# Calculated volume per atom, formation energy and density of crystals that contain tin

To get a feel for how such data can be read, we start from a table of 14 crystals that contain tin. Their volume per atom, formation energy and density were calculated with LDA in Quantum ESPRESSO 7.5. The mean atomic mass is listed only for comparison, since it can be found from the formula without any calculation.

| crystal | structure | volume per atom (Å³) | formation energy (eV/atom) | density (g/cm³) | mean atomic mass (u) |
|---|---|---|---|---|---|
| Au3Sn | P-6m2 | 18.3 | 0.087 | 16.10 | 177 |
| TaCoSn | half-Heusler | 16.6 | −0.367 | 11.96 | 120 |
| CuAuSn2 | Imm2 | 19.8 | −0.141 | 10.42 | 124 |
| AgAuSn2 | Imm2 | 21.7 | −0.125 | 10.37 | 136 |
| ZrHf3Ni4Sn4 | P-43m | 18.0 | −0.735 | 10.29 | 111 |
| LiCdAuSn | F-43m | 18.0 | −0.308 | 10.04 | 109 |
| Ba4SrSn5O15 | P4/mmm | 13.5 | −2.546 | 7.22 | 59 |
| GeSnC2 | P3m1 | 13.1 | 0.963 | 6.83 | 54 |
| SrSnO3 | cubic perovskite | 13.0 | −2.554 | 6.49 | 51 |
| Zr2GeSnO8 | Immm | 11.5 | −2.831 | 6.04 | 42 |
| MgSnN2 | R3m | 13.7 | −0.505 | 5.19 | 43 |
| Ti3SnC4 | P-43m | 13.3 | 0.159 | 4.85 | 39 |
| MgTiSnO5 | Cmc2_1 | 11.9 | −2.766 | 4.72 | 34 |
| Mg2Sn | antifluorite | 24.6 | −0.244 | 3.76 | 56 |

Reading down the column, we find that the density is highest for Au3Sn, at 16.10 g/cm³, and lowest for Mg2Sn, at 3.76 g/cm³. There is a clear trend between the density and the mean atomic mass. On the whole, the crystals with a higher density also show a higher mean atomic mass.

We should not expect the rule to hold for every pair. For Zr2GeSnO8 and Mg2Sn, the density values are 6.04 g/cm³ and 3.76 g/cm³, so Zr2GeSnO8 has the higher one, but the mean atomic mass values are 42 u and 56 u, and the mean atomic mass of Zr2GeSnO8 is lower. The atoms of Mg2Sn weigh more than those of Zr2GeSnO8, yet Mg2Sn is less dense. The explanation lies in the space they occupy: each atom of Mg2Sn has 24.6 Å³, while in Zr2GeSnO8 it has 11.5 Å³. Since density is mean atomic mass over volume per atom, the extra room outweighs the extra mass. A second exception comes from TaCoSn and AgAuSn2. Of the two, TaCoSn has the higher density, 11.96 g/cm³ against 10.37 g/cm³, yet its mean atomic mass of 120 u is lower than the 136 u of AgAuSn2. The heavier atoms of AgAuSn2 would, on their own, make it denser than TaCoSn. They are, however, spread over more space, 21.7 Å³ per atom compared with 16.6 Å³, and since density is mean atomic mass over volume per atom, this is why AgAuSn2 ends up the less dense crystal. Averaged over the 4 crystals that contain gold, the density is 11.73 g/cm³. For all the other crystals, the average is 6.74 g/cm³.

Calculations like these cannot tell us whether every one of these crystals can actually be made, and some of them exist only on paper.